Using VASP and the LDA method, we computed the ionisation energy and minimum direct gap for 13 films that contain aluminium, and the table gathers them in one place. Before these calculations, each structure was relaxed with another method, PBEsol.

```
crystal          crystal structure    film  ionisation energy (eV)  minimum direct gap (eV)
Al5InN6(010)                  C2/m   8.9 Å                   4.716                     0.30
Al2AsP(100)                 Pmn2_1   5.9 Å                   5.635                     0.36
AlIn2P3(100)                 I-4m2   6.1 Å                   5.485                     0.75
AlGaSbAs(11-20)               P3m1   6.3 Å                   5.243                     0.82
AlIn2As3(010)                 Imm2   6.3 Å                   5.194                     0.88
Al3AsP2(11-20)                P3m1   9.8 Å                   5.725                     0.99
GaAlAs2(11-20)                P3m1  16.0 Å                   5.296                     1.09
AlInO3(11-20)                  R3c  10.3 Å                   6.971                     1.82
AlP(11-20)                wurtzite   3.9 Å                   6.155                     2.29
ScAl2InO6(010)              P2_1/c   7.7 Å                   6.616                     2.33
AlN(10-10)                wurtzite  16.2 Å                   5.949                     2.90
AlGaO3(100)                   C2/m   5.8 Å                   7.170                     3.05
Al2O3(0001)                   R-3c   8.7 Å                   7.021                     4.86
```

Of all the crystals in the table, AlGaO3(100) has the highest ionisation energy, at 7.170 eV, and Al5InN6(010) has the lowest, at 4.716 eV. As a rule of thumb, the minimum direct gap follows the ionisation energy here. A crystal whose ionisation energy is higher mostly has a minimum direct gap that is larger. The tendency does not hold everywhere. Compared with AlIn2As3(010), Al2AsP(100) has a higher ionisation energy (5.635 eV against 5.194 eV) but a smaller minimum direct gap (0.36 eV against 0.88 eV). AlInO3(11-20) and Al2O3(0001) are a near match in ionisation energy (6.971 eV and 7.021 eV) but not in minimum direct gap, which is 1.82 eV for AlInO3(11-20) and 4.86 eV for Al2O3(0001).